For 6 crystals that contain lutetium, the minimum direct gap, density and mean nearest-neighbour distance were calculated with rev-vdW-DF2, using VASP, and the results are collected in the following table. The column of mean atomic masses was derived from the formulas, not from the calculations.

```
crystal	structure	minimum direct gap (eV)	density (g/cm³)	mean nearest-neighbour distance (Å)	mean atomic mass (u)
Lu2O3	C2/m	3.726	10.1	2.1833	79.6
LuAl2BiO6	P4/mmm	3.041	8.6	2.0113	53.4
LuTlSe2	R-3m	1.725	8.1	2.9378	134.3
Lu2S3	Pnma	0.587	7.4	2.7081	89.2
LuTlPI	R3m	2.316	7.3	2.8706	134.3
Lu2Ge2Te5	P-3m1	0.914	6.9	2.9635	125.9
```

At one end of the range lies Lu2O3, whose minimum direct gap of 3.726 eV is the largest in the table. At the other end lies Lu2S3, with 0.587 eV. Crystals with a larger minimum direct gap are generally found to have a higher density as well, although the trend is not followed in every case. Exceptions do occur. For LuTlPI, a minimum direct gap of 2.316 eV is found together with a density of 7.3 g/cm³, and for LuTlSe2, a minimum direct gap of 1.725 eV together with a density of 8.1 g/cm³. Thus LuTlPI has the larger minimum direct gap, but its density is lower.